**Calculated minimum optical phonon frequency and Young's modulus for crystals that contain antimony**

This section looks at 12 crystals that contain antimony. For each of them, the minimum optical phonon frequency and Young's modulus were calculated with vdW-DF-cx, using SIESTA.

| crystal | min. optical phonon at Γ (cm⁻¹) | Young's modulus (GPa) |
|---|---|---|
| CsCdSb (P4/nmm) | 32.3 | 28.6 |
| GaIn3Sb2As2 (R3m) | 28.8 | 54.0 |
| Al2SbAs (P-4m2) | 75.4 | 82.4 |
| Sb2S3 (R-3m) | 62.2 | 66.5 |
| RbCdSb (P4/nmm) | 39.7 | 34.0 |
| Sb2Se3 (R-3m) | 57.3 | 59.6 |
| In2SbP (P-4m2) | 43.5 | 60.2 |
| Sb2Te3 (R-3m) | 48.9 | 68.9 |
| Al3SbAs2 (P3m1) | 53.3 | 88.1 |
| GaTlSb2 (P-4m2) | 21.8 | 45.3 |
| AlCdSbSe (R3m) | 39.5 | 55.5 |
| AlHgSbSe (R3m) | 29.7 | 54.2 |

The Young's modulus ranges from 28.6 GPa for CsCdSb up to 88.1 GPa for Al3SbAs2. When the crystals are compared, those with a higher minimum optical phonon frequency usually also show a higher Young's modulus, though there may be exceptions.

RbCdSb departs from this tendency: its minimum optical phonon frequency is higher than that of AlHgSbSe (39.7 cm⁻¹ against 29.7 cm⁻¹), yet its Young's modulus is lower (34.0 GPa against 54.2 GPa). CsCdSb and GaIn3Sb2As2 also go against the tendency. Although CsCdSb has a higher minimum optical phonon frequency than GaIn3Sb2As2, at 32.3 cm⁻¹ versus 28.8 cm⁻¹, the Young's modulus of CsCdSb is lower, with 28.6 GPa against 54.0 GPa for GaIn3Sb2As2. The series Sb2S3 66.5 GPa, Sb2Se3 59.6 GPa, Sb2Te3 68.9 GPa changes only one element, which moves down a group of the periodic table. The Young's modulus does not change in a single direction along it. The 3 crystals that contain cadmium have a mean Young's modulus of 39.4 GPa, while the others have a mean Young's modulus of 64.4 GPa. These results do not show whether each crystal can be produced in practice, and some of the structures exist only on paper.